### A table of maximum atomic spin moment and gap between filled and empty levels for point defects in crystals that contain selenium

In this example we computed the maximum atomic spin moment and gap between filled and empty levels of 9 point defects in crystals that contain selenium. Every calculation used HSE06 and was run in VASP. As a first step, done beforehand, the crystal structures had been relaxed with PBE.

\begin{tabular}{lrrrr}
\hline
crystal & crystal structure & defect & max. spin moment of an atom (μB) & gap between filled and empty levels (eV) \\
\hline
MgSe & rock salt & P-doped, cell of 54 atoms & 0.2 & 0.490 \\
GeSe2 & I-42d & Cl-doped, cell of 24 atoms & 0.1 & 0.682 \\
GaSe & – & Ga vacancy, sheet, cell of 35 atoms & 0.0 & 0.000 \\
ZnSe & wurtzite & 5.56\% Fe, +2\% biaxial strain in the (0001) plane & 3.5 & 2.147 \\
GeSnSe4 & I-4 & In-doped, +1.5\% biaxial strain in the (001) plane, cell of 30 atoms & 0.1 & 0.213 \\
PtSn2Se2S4 & – & P-doped, sheet, cell of 27 atoms & 0.3 & 1.108 \\
Li4SeS & R-3m & 25\% As & 0.3 & 0.345 \\
Cs2Ni3Se4 & Fmmm & Ni vacancy (site 2 of 2), cell of 35 atoms & 0.2 & 0.284 \\
MnZn5Se6 & Pmm2 & Te-doped, cell of 24 atoms & 4.5 & 1.610 \\
\hline
\end{tabular}

As a rule, a larger maximum atomic spin moment went along with a larger gap between filled and empty levels in this table. The rule was a tendency, and it had exceptions. The trend breaks for Li4SeS with 25% As and Cl-doped GeSe2. Although the maximum atomic spin moment of Li4SeS with 25% As is larger (0.3 μB, compared with 0.1 μB for Cl-doped GeSe2), the gap between filled and empty levels of Li4SeS with 25% As is smaller (0.345 eV, compared with 0.682 eV). The gap between filled and empty levels was largest for ZnSe with 5.56% Fe at 2.147 eV and smallest for the Ga vacancy in GaSe at 0.000 eV.